This table holds calculated volumes per atom for 8 crystals of space group R-3m. The method was PBEsol, run in the unnamed plane-wave code. The column of mean atomic mass is not output of the calculations. It is taken from the formula.

| crystal | mean atomic mass (u) | volume per atom (Å³) |
|---|---|---|
| NiI2 | 104.16 | 28.45 |
| Li4SO | 12.64 | 11.42 |
| FeAgSe2 | 80.41 | 17.31 |
| Rb | 85.47 | 88.37 |
| Hg | 200.59 | 23.89 |
| CuPd | 84.98 | 13.10 |
| Ni3Pb2S2 | 93.51 | 17.20 |
| Be | 9.01 | 7.83 |

Rb has the largest volume per atom in the table, at 88.37 Å³. Be has the smallest, at 7.83 Å³. Crystals with a higher mean atomic mass mostly have a larger volume per atom as well. Check Hg and Rb for yourself. Hg has the higher mean atomic mass (200.59 u, against 85.47 u for Rb), yet its volume per atom (23.89 Å³) is smaller than that of Rb (88.37 Å³). Compare Rb and CuPd. Their mean atomic mass is close, at 85.47 u and 84.98 u. Their volume per atom is far apart, at 88.37 Å³ and 13.10 Å³.